### Comparison of effective hole mass and minimum direct gap across crystals of two elements

For 12 crystals of two elements, the effective hole mass and minimum direct gap were calculated with LDA, using Elk, and the results are collected in the following table. The calculations were performed on structures previously relaxed with PBEsol. Unlike the other columns, the mean atomic mass is obtained from the formula alone and was not calculated.

```
crystal,structure,mean atomic mass (u),hole mass (mₑ),minimum direct gap (eV)
CdSe,wurtzite,95.7,0.13,0.376
GaP,zinc blende,50.3,0.20,1.666
Y2Se3,P-3m1,82.9,0.26,1.468
GeC,zinc blende,42.3,0.34,3.460
Cu2O,Pn-3m,47.7,0.35,0.585
TiO2,fluorite,26.6,0.58,1.750
AgCl,rock salt,71.7,0.62,2.958
AlN,wurtzite,20.5,0.67,4.200
ZrO2,fluorite,41.1,0.71,3.732
NaI,rock salt,74.9,0.71,3.432
SiC,wurtzite,20.0,0.75,3.870
KI,CsCl type,83.0,0.76,3.485
```

If the crystals are compared pairwise, the one with the larger minimum direct gap mostly also has the larger effective hole mass. Exceptions do occur. For AlN, a minimum direct gap of 4.200 eV is found together with an effective hole mass of 0.67 mₑ, and for KI, a minimum direct gap of 3.485 eV together with an effective hole mass of 0.76 mₑ. Thus AlN has the larger minimum direct gap, but its effective hole mass is smaller.